For 16 crystals that contain oxygen, the table gives the densities of states near the Fermi level. These are calculated values, obtained with PBEsol in SIESTA. Before these calculations, all structures had been relaxed with PBE. The mean atomic mass is included for reference and follows from the formula, not from any calculation.

```
crystal	structure	DOS within 0.2 eV of the Fermi level (states/eV per atom)	mean atomic mass (u)
CuPt2O3	I4/mmm	0.582	83.62
NbPb2BiO6	P4/mmm	0.176	81.23
RuBiO3	R3c	0.680	71.61
FeSnBi2O6	Cm	0.277	68.85
Ba2NbBiO6	P4/mmm	0.108	67.25
TaNb3CO3	R3m	0.442	64.96
TlFeO3	R-3c	0.480	61.64
SrCaTa2O6	I-42m	0.263	58.56
Na2SnPbO4	P-6m2	0.089	54.49
WGeO4	P4/mmm	0.525	53.41
TiTaO4	P-4m2	0.734	48.80
SrRuO3	I4/mcm	0.523	47.34
LaYNi2O6	P4/mmm	0.302	44.12
AlInO3	cubic perovskite	0.285	37.96
Ca2LiOsO6	Fm-3m	0.422	37.33
Li2ScVO4	P2/m	0.386	21.72
```

We see no clear trend linking the mean atomic mass to the density of states near the Fermi level in this set. Averaged over the 3 crystals that contain niobium, the density of states near the Fermi level is 0.242 states/eV per atom. For the rest of the table it is 0.427 states/eV per atom. The density of states near the Fermi level is highest for TiTaO4, with 0.734 states/eV per atom, and lowest for Na2SnPbO4, with 0.089 states/eV per atom.